Films that contain aluminium: mean nearest-neighbour distance and surface energy

These are calculated values, not measured ones: mean nearest-neighbour distance and surface energy for 9 films that contain aluminium, computed with MACE-MPA-0+D3(BJ) using MACE 0.3.16.

```
crystal           crystal structure    film  mean nearest-neighbour distance (Å)  surface energy (J/m²)
Al2SbAs(11-20)                 P3m1  10.4 Å                               2.4851                  0.693
Al3As2P(010)                   Imm2  17.9 Å                               2.3801                  0.879
AlInCu2O4(10-10)              P-3m1   5.3 Å                               1.8841                  0.882
Al2PN(11-20)                   P3m1   6.9 Å                               1.9611                  0.945
AlP(110)                zinc blende  11.6 Å                               2.3301                  1.119
TaAlO4(010)                    Pbcn  17.1 Å                               1.8605                  1.462
Al3PN2(100)                    Imm2   6.7 Å                               1.9181                  1.606
Al2O3(001)                     C2/m  11.0 Å                               1.7724                  1.742
Ga3AlN4(010)                     Cm   6.3 Å                               1.8679                  2.081
```

Ga3AlN4(010) has the highest surface energy in the table at 2.081 J/m², and Al2SbAs(11-20) the lowest surface energy at 0.693 J/m². There is a tendency for the mean nearest-neighbour distance to be smaller where the surface energy is higher. Compare AlP(110) with AlInCu2O4(10-10): at 1.119 J/m² against 0.882 J/m², the surface energy of AlP(110) is higher, while its mean nearest-neighbour distance of 2.3301 Å is larger than the 1.8841 Å of AlInCu2O4(10-10). Compare Al3As2P(010) and AlInCu2O4(10-10): almost equal in surface energy (0.879 J/m² vs. 0.882 J/m²), yet the mean nearest-neighbour distance differs clearly (2.3801 Å vs. 1.8841 Å).